The table lists surface energy and work function for 11 films that contain caesium, calculated with PBEsol in VASP.

```
crystal,crystal structure,film,surface energy (J/m²),work function (eV)
Cs5Sr2Sb3(100),I4/mmm,8.8 Å,0.3,2.140
CsRb(010),P2_1/m,21.0 Å,0.1,2.203
CsFe2SiAs(100),I4mm,3.7 Å,1.0,4.045
CsFe2As2(101),I4/mmm,10.8 Å,0.9,3.768
CsO2(001),I4/mmm,7.1 Å,0.1,3.988
Cs2IrCl6(111),Fm-3m,11.7 Å,0.1,5.595
Cs2Pt3Se2S2(110),Fmm2,8.4 Å,0.8,4.181
CsK3(110),P4/mmm,11.3 Å,0.1,2.286
Cs2GeI6(111),Fm-3m,6.5 Å,0.1,5.545
CsMnP(100),P4/nmm,5.7 Å,0.6,2.184
CsTmS2(11-20),R-3m,4.0 Å,0.4,4.557
```

The work function is largest for Cs2IrCl6(111), at 5.595 eV, and smallest for Cs5Sr2Sb3(100), at 2.140 eV. Here the surface energy says little about the work function.